Crystals that contain germanium: band gaps

For 12 crystals that contain germanium, we calculated the band gaps with DD-r2SCANH, using the unnamed code. The results are collected in the table below. The relaxation of the structures was carried out with r2SCAN, before the calculations reported here. The column with the mean atomic mass needs no calculation, since the formula fixes it.

```
crystal            mean atomic mass (u)  band gap (eV)
Mg2SiGeO6 (C2/m)                   24.5            7.3
MgGeO3 (R-3)                       29.0            7.6
Mg2GeSnO6 (R3)                     33.6            6.6
Mg2GeSnO6 (C2/m)                   33.6            5.6
Sr2SiGeO6 (Fm-3m)                  37.2            4.5
Ge3N4 (I-43d)                      39.1            3.9
La2MgGeO6 (R-3)                    47.1            6.9
ZnCu2GeS4 (I-4)                    49.2            1.9
HfGe2N4 (I-42d)                    54.3            4.1
Hf3GeO8 (Immm)                     61.3            5.0
Ge3Se4O2 (P1)                      62.9            2.6
GeSe2 (I-42d)                      76.9            2.9
```

The largest band gap belongs to MgGeO3, at 7.6 eV. The smallest belongs to ZnCu2GeS4, at 1.9 eV. In most cases, the crystal with the higher mean atomic mass has the smaller band gap.

Compare Hf3GeO8 and Ge3N4: Hf3GeO8 has a higher mean atomic mass, 61.3 u against 39.1 u, and still its band gap of 5.0 eV is larger than the 3.9 eV of Ge3N4. The 5 crystals that contain magnesium have a mean band gap of 6.8 eV, the others one of 3.6 eV.